# Table of density and elastic constant C44 for crystals that contain platinum

The table lists the density and elastic constant C44 of 12 crystals that contain platinum, calculated with PET-OMat-S in UPET.

```json
[
  {"crystal": "Ga2NiPt4Re", "structure": "R-3m", "density (g/cm³)": 16.146, "C44 (GPa)": 7},
  {"crystal": "ScAlCdPt", "structure": "F-43m", "density (g/cm³)": 8.735, "C44 (GPa)": 59},
  {"crystal": "NiPtRu2", "structure": "P3m1", "density (g/cm³)": 13.871, "C44 (GPa)": 70},
  {"crystal": "PtSi", "structure": "CsCl type", "density (g/cm³)": 12.747, "C44 (GPa)": 2},
  {"crystal": "AlPtIr", "structure": "P3m1", "density (g/cm³)": 15.583, "C44 (GPa)": 72},
  {"crystal": "Ti2AlPt2P", "structure": "R3m", "density (g/cm³)": 8.613, "C44 (GPa)": 44},
  {"crystal": "Pt6SiGe2", "structure": "P-6", "density (g/cm³)": 15.909, "C44 (GPa)": 55},
  {"crystal": "FeNiPt", "structure": "I4mm", "density (g/cm³)": 13.221, "C44 (GPa)": 103},
  {"crystal": "AlCuPt", "structure": "P3m1", "density (g/cm³)": 11.025, "C44 (GPa)": 54},
  {"crystal": "Zn3Ni3AuPt", "structure": "P-4m2", "density (g/cm³)": 11.881, "C44 (GPa)": 66},
  {"crystal": "Sc3Al3Ga2Pt", "structure": "P-62m", "density (g/cm³)": 5.668, "C44 (GPa)": 88},
  {"crystal": "Al2NiPt", "structure": "Heusler", "density (g/cm³)": 9.489, "C44 (GPa)": 89}
]
```

Across the table, the elastic constant C44 gave no clear indication of the density. FeNiPt had the highest elastic constant C44, 103 GPa, and PtSi the lowest, 2 GPa.